We ran PET-OMat-S in UPET on 9 crystals of space group Pm that contain germanium. What came out is the maximum zone-centre phonon frequency without LO shift, lattice parameter b and longitudinal speed of sound you see in the table.

```
crystal      max. phonon at Γ, no LO shift (cm⁻¹)  b (Å)  longitudinal speed of sound (km/s)
Co2Ni2SiGe                                 386.92   3.75                                5.92
ZrTi3Si3Ge                                 421.61   3.69                                6.91
HfTi7Si7Ge                                 437.31   3.67                                7.05
Ir4SiGe3                                   367.69   3.60                                4.57
Co2AuPdGe4                                 263.27   3.54                                4.38
Co2PdIrGe4                                 274.14   3.51                                4.70
Ni2PdRuGe4                                 277.84   3.31                                4.77
Co2Ni2SiGe3                                372.46   3.30                                5.43
CoNi2Si2Ge                                 394.71   3.17                                5.96
```

Put the maximum zone-centre phonon frequency without LO shift next to the longitudinal speed of sound. Mostly, when one goes up, so does the other. The trend isn't perfect. Compare Ir4SiGe3 with Co2PdIrGe4. Maximum zone-centre phonon frequency without LO shift: 367.69 cm⁻¹ and 274.14 cm⁻¹. Longitudinal speed of sound: 4.57 km/s and 4.70 km/s. So Ir4SiGe3 has the higher maximum zone-centre phonon frequency without LO shift, but its longitudinal speed of sound is lower.